## Computed density, lattice parameter a, formation energy and minimum direct gap for a set of crystals of space group P3m1 that contain nitrogen

For 8 crystals of space group P3m1 that contain nitrogen, the density, lattice parameter a, formation energy and minimum direct gap were determined by calculation. The method was HSE06 and the code was VASP.

```
crystal	density (g/cm³)	a (Å)	formation energy (eV/atom)	minimum direct gap (eV)
Al2PN	2.8	3.460	-0.7694	0.3
AlSiCN	3.3	3.086	-0.9015	5.4
ScBN2	3.4	3.080	-0.7578	3.4
Al5InN6	4.1	3.168	-1.2216	2.7
GaSiCN	4.8	3.112	-0.4927	4.2
Al3Ga2InN6	5.0	3.193	-0.9080	2.6
GaBN2	5.3	2.876	-0.5205	4.9
InSiCN	5.6	3.251	-0.0953	2.7
```

The lattice parameter a is largest for Al2PN, at 3.460 Å, and smallest for GaBN2, at 2.876 Å. The lattice parameter a and the minimum direct gap broadly move in opposite directions: where the former is larger, the latter is usually smaller.

One exception is AlSiCN relative to ScBN2. The lattice parameter a is 3.086 Å for AlSiCN and 3.080 Å for ScBN2, but the minimum direct gap of AlSiCN, 5.4 eV, is larger than the 3.4 eV of ScBN2. The series AlSiCN 3.086 Å, GaSiCN 3.112 Å, InSiCN 3.251 Å differs only in one element, taken from successive rows of the same group, and shows a steady increase in the lattice parameter a.